For 13 crystals of space group R-3, we calculated the minimum direct gaps using LDA as implemented in Quantum ESPRESSO, and the results are collected here. Structural relaxation was done separately, with r2SCAN. The mean atomic mass is set by the formula, not by the calculations.

| crystal | mean atomic mass (u) | minimum direct gap (eV) |
|---|---|---|
| YSc2AlO6 | 30.18 | 4.42 |
| La2YAlO6 | 48.97 | 4.29 |
| In6WO12 | 56.04 | 2.09 |
| TiZnO3 | 32.25 | 3.02 |
| KTaO3 | 53.61 | 4.66 |
| Ba2LaTaO6 | 69.05 | 3.71 |
| CdTiO3 | 41.65 | 2.98 |
| Ba2TaBiO6 | 76.06 | 2.55 |
| LaScB2O6 | 30.15 | 4.62 |
| C | 12.01 | 4.75 |
| TaPb2BiO6 | 90.03 | 1.92 |
| TaSn2BiO6 | 72.33 | 2.06 |
| ZnGeO3 | 37.20 | 2.59 |

Among these crystals, C has the largest minimum direct gap (4.75 eV) and TaPb2BiO6 the smallest (1.92 eV). As a general tendency, the mean atomic mass is lower in crystals whose minimum direct gap is larger.

An exception appears for KTaO3 and TiZnO3, where KTaO3 has the larger minimum direct gap (4.66 eV against 3.02 eV) but a higher mean atomic mass (53.61 u against 32.25 u). Another counterexample comes from Ba2LaTaO6 and ZnGeO3. Although Ba2LaTaO6 shows the larger minimum direct gap of the two, at 3.71 eV against 2.59 eV, its mean atomic mass is higher, with 69.05 u for Ba2LaTaO6 and 37.20 u for ZnGeO3. The minimum direct gap hardly separates Ba2TaBiO6 (2.55 eV) from ZnGeO3 (2.59 eV), whereas the mean atomic mass does (76.06 u versus 37.20 u). Whether each of these crystals can actually be made is not settled by such calculations, and some are known only on paper.